**Distance to the site's neighbours, change in volume per atom and maximum atomic spin moment across point defects in crystals that contain cobalt**

Below are the distance to the site's neighbours, change in volume per atom and maximum atomic spin moment of 15 point defects in crystals that contain cobalt, each calculated with PBE using VASP.

| crystal | crystal structure | defect | mean distance to neighbours (Å) | change in volume (%) | max. spin moment of an atom (μB) |
|---|---|---|---|---|---|
| Co2Ag | CdI2 type | 25% Au | 2.81 | 9.63 | 1.82 |
| Co3NiSiGe | Pm | 16.7% Pd | 2.65 | 4.59 | 0.75 |
| Co2Pd | CdI2 type | 25% Zn | 2.65 | 3.61 | 1.82 |
| Zr2InCo2 | P4/mbm | 25% Na | 2.86 | 2.17 | 0.65 |
| TaNbCo6 | P4/mmm | 16.7% Cu | 2.58 | 1.87 | 0.44 |
| Al2CoCu | P4/mmm | 25% Ru | 2.54 | 1.86 | 0.46 |
| AlCo | CsCl type | Pd-doped, cell of 32 atoms | 2.55 | 1.75 | 0.23 |
| Co | fcc | 3.7% Ru | 2.53 | 1.68 | 1.73 |
| CoMoSi | half-Heusler | 25% Al | 2.47 | 1.04 | 0.23 |
| CsCoCl3 | P6_3/mmc | Ga-doped, cell of 30 atoms | 2.39 | 1.04 | 2.47 |
| Al2CoRh | P4/mmm | 25% Ni | 2.52 | 0.56 | 0.46 |
| Fe4Co3Ni | P4/mmm | 8.33% Cu | 2.49 | 0.37 | 2.78 |
| Co2C | Pnnm | 12.5% N, +3.6% biaxial strain in the (001) plane | 1.90 | 0.05 | 0.15 |
| Co3Sn2S2 | R-3m | P-doped, cell of 28 atoms | 2.17 | -0.38 | 0.29 |
| Hf4Co7Ge6 | Im-3m | 25% Nb | 2.77 | -1.03 | 0.23 |

I see a tendency for a larger change in volume per atom to go with a larger distance to the site's neighbours. It is not without exceptions. I note an exception in Co with 3.7% Ru and Hf4Co7Ge6 with 25% Nb. The change in volume per atom is 1.68 % for Co with 3.7% Ru and -1.03 % for Hf4Co7Ge6 with 25% Nb, and the distance to the site's neighbours is 2.53 Å and 2.77 Å, so the distance to the site's neighbours of Co with 3.7% Ru is smaller. Zr2InCo2 with 25% Na has the largest distance to the site's neighbours here (2.86 Å), while Co2C with 12.5% N has the smallest (1.90 Å).